Calculated change in volume per atom, maximum atomic spin moment and distance to the site's neighbours for 11 point defects in crystals that contain sodium. Method PBE, program unnamed.

```
crystal,crystal structure,defect,change in volume (%),max. spin moment of an atom (μB),mean distance to neighbours (Å)
Na4Li2MnCl8,I4/mmm,"Br-doped, cell of 30 atoms",1.524,4.373,2.8485
NaFeO2,R-3m,"P-doped, cell of 28 atoms",4.552,3.731,2.2590
Na3ScCl6,P2_1/c,"Ti-doped, cell of 40 atoms",-0.641,0.803,2.4491
NaLiBrCl,R3m,"Te-doped, −1.5% biaxial strain in the (0001) plane, cell of 28 atoms",2.156,0.403,2.9783
NaLaSeO,R3m,"As-doped, cell of 52 atoms",0.213,0.360,2.9477
NaBiS2,R-3m,"As-doped, cell of 28 atoms",0.734,0.228,2.9598
NaGe2N3,Cmc2_1,"Si-doped, cell of 36 atoms",4.097,0.218,2.2907
Na2MgC2O6,R-3,"P-doped, cell of 44 atoms",7.539,0.186,1.7716
Na3VO4,I-42m,"Sn-doped, cell of 32 atoms",3.307,0.164,1.9779
NaSb3F10,P6_3,"Pb-doped, cell of 28 atoms",-0.178,0.129,2.3567
Ba2NaOsO6,Fm-3m,"Rb-doped, cell of 40 atoms",0.617,0.000,3.0375
```

Range of maximum atomic spin moment: from 0.000 μB for Rb-doped Ba2NaOsO6 to 4.373 μB for Br-doped Na4Li2MnCl8. Change in volume per atom versus maximum atomic spin moment: no discernible pattern.